Calculated maximum gap near the Fermi level and distance to the site's neighbours for point defects in crystals that contain carbon

Calculated maximum gap near the Fermi level and distance to the site's neighbours of 9 point defects in crystals that contain carbon (PBEsol, VASP).

```
crystal,crystal structure,defect,max. gap near the Fermi level (eV),mean distance to neighbours (Å)
CaCO3,R-3c,16.7% Cu,3.5,2.145
KCSN,Pbcm,12.5% Ca,3.4,2.482
C,diamond,"Se-doped, cell of 54 atoms",3.2,1.844
SiC,wurtzite,"5.56% Sb, −0.75% biaxial strain in the (0001) plane",1.8,2.066
Mg2C3,Pnnm,8.33% O,1.4,1.960
GeSiC2,P-4m2,"B-doped, cell of 32 atoms",1.0,1.966
HfSiC2,P3m1,5.56% P,1.0,2.410
Si4SnC5,R3m,5% N,0.8,1.950
SnC,P6_3mc,"N-doped, cell of 32 atoms",0.3,2.198
```

The largest distance to the site's neighbours belongs to KCSN with 12.5% Ca, at 2.482 Å. The smallest distance to the site's neighbours belongs to Se-doped C, at 1.844 Å. No clear link between maximum gap near the Fermi level and distance to the site's neighbours appears in these data.